Maximum atomic spin moment and density of states near the Fermi level of crystals that contain cobalt

In the table, 9 crystals that contain cobalt are given with their maximum atomic spin moment and density of states near the Fermi level, which were obtained from r2SCAN calculations in GPAW 26.7.0. The calculations were done on structures that had previously been relaxed with PBE.

| crystal | structure | max. spin moment of an atom (μB) | DOS within 0.2 eV of the Fermi level (states/eV per atom) |
|---|---|---|---|
| MnCoNiPd | Pmm2 | 3.72 | 0.52 |
| MnCo2Si | Heusler | 3.09 | 0.29 |
| Fe2CoNi | P4/mmm | 3.08 | 0.95 |
| CoPd | WC type | 2.17 | 0.95 |
| SrCaCo2O4 | I4/mmm | 2.07 | 0.61 |
| FeCoB2 | Pmn2_1 | 1.86 | 0.45 |
| AlCoCuIr | F-43m | 1.53 | 0.60 |
| CoMoGe | P-62m | 1.19 | 0.55 |
| Ti3Co3Si2Ge | P-62m | 0.54 | 0.60 |

Among the listed crystals, the maximum atomic spin moment is largest for MnCoNiPd, at 3.72 μB, and smallest for Ti3Co3Si2Ge, at 0.54 μB. No clear relation between maximum atomic spin moment and density of states near the Fermi level is seen in this table. Although the maximum atomic spin moment is nearly the same for MnCo2Si (3.09 μB) and Fe2CoNi (3.08 μB), their density of states near the Fermi level is not: 0.29 states/eV per atom for MnCo2Si, 0.95 states/eV per atom for Fe2CoNi.